# On the mean nearest-neighbour distances of crystals of three elements

We calculated the mean nearest-neighbour distances of 13 crystals of three elements with PET-MAD-S 1.6, running UPET 0.3.1, and the values are set out in the table below. The mean atomic mass was not a result of the calculations. It followed directly from the formula.

<table>
<tr><th>crystal</th><th>mean atomic mass (u)</th><th>mean nearest-neighbour distance (Å)</th></tr>
<tr><td>SiGe4C7 (Cm)</td><td>33.6</td><td>1.745</td></tr>
<tr><td>ScGa5N6 (Cm)</td><td>39.8</td><td>1.951</td></tr>
<tr><td>CdCo2O4 (Pmmn)</td><td>42.0</td><td>1.942</td></tr>
<tr><td>Ti3Cr3S (Cm)</td><td>47.4</td><td>2.302</td></tr>
<tr><td>TaNbO5 (P2_1/m)</td><td>50.6</td><td>1.877</td></tr>
<tr><td>Zn4SeS3 (Pm)</td><td>54.6</td><td>2.350</td></tr>
<tr><td>Cu4BrCl3 (P4/mmm)</td><td>55.1</td><td>2.782</td></tr>
<tr><td>CsSrF3 (cubic perovskite)</td><td>55.5</td><td>2.579</td></tr>
<tr><td>CaPd2Si2 (Fmmm)</td><td>61.8</td><td>2.573</td></tr>
<tr><td>La2WO6 (I-42m)</td><td>62.0</td><td>2.064</td></tr>
<tr><td>Cs2HfF6 (P-3m1)</td><td>62.0</td><td>2.249</td></tr>
<tr><td>NiPtGe2 (Pmn2_1)</td><td>99.8</td><td>2.434</td></tr>
<tr><td>Ge2Bi2Te5 (Cm)</td><td>133.5</td><td>2.858</td></tr>
</table>

The mean nearest-neighbour distance ranged from 1.745 Å for SiGe4C7 to 2.858 Å for Ge2Bi2Te5. Where the mean atomic mass was higher, the mean nearest-neighbour distance was mostly larger too. This did not hold for La2WO6 and Cu4BrCl3. The mean atomic mass of La2WO6 was higher (62.0 u against 55.1 u), while its mean nearest-neighbour distance was smaller (2.064 Å against 2.782 Å).